Table of density and mean nearest-neighbour distance for crystals that contain carbon

For 15 crystals that contain carbon, the density and mean nearest-neighbour distance were calculated with rVV10 using the unnamed plane-wave code, and the results are given below.

```
crystal            density (g/cm³)  mean nearest-neighbour distance (Å)
PtSiSnC (P3m1)                 8.8                               2.1889
Ti3GeSnC3 (P3m1)               4.8                               2.1629
Ta2NbCN2 (Pm)                 11.4                               2.1095
TaSi4Ge2C3 (P3m1)              5.4                               2.1015
Se2C (P4_2/mnm)                3.2                               1.7120
C5Cl4 (P2_1/c)                 2.1                               1.5480
PH2SeC8F3 (P-1)                2.3                               1.3625
SnH9C3Cl (P2_1/m)              2.1                               1.2703
H4C9SN2 (C2/m)                 1.7                               1.2533
TeH6C8 (P2_1)                  2.2                               1.2326
TeH4CN2 (P2_1/c)               2.5                               1.2014
H7C14N2F (P-1)                 1.5                               1.1924
H8C13S (P2/c)                  1.5                               1.1916
CO2 (Pa-3)                     1.8                               1.1717
H4CN2O (P2_1/c)                1.4                               1.1031
```

Crystals with a larger mean nearest-neighbour distance mostly have a higher density as well, though not without exception. Compare C5Cl4 and TeH4CN2: the mean nearest-neighbour distance is 1.5480 Å for C5Cl4 and 1.2014 Å for TeH4CN2, yet the density of C5Cl4, 2.1 g/cm³, is lower than that of TeH4CN2, 2.5 g/cm³. H7C14N2F and CO2 also break the tendency: H7C14N2F has the larger mean nearest-neighbour distance, 1.1924 Å compared with 1.1717 Å, while its density of 1.5 g/cm³ is lower than the 1.8 g/cm³ of CO2.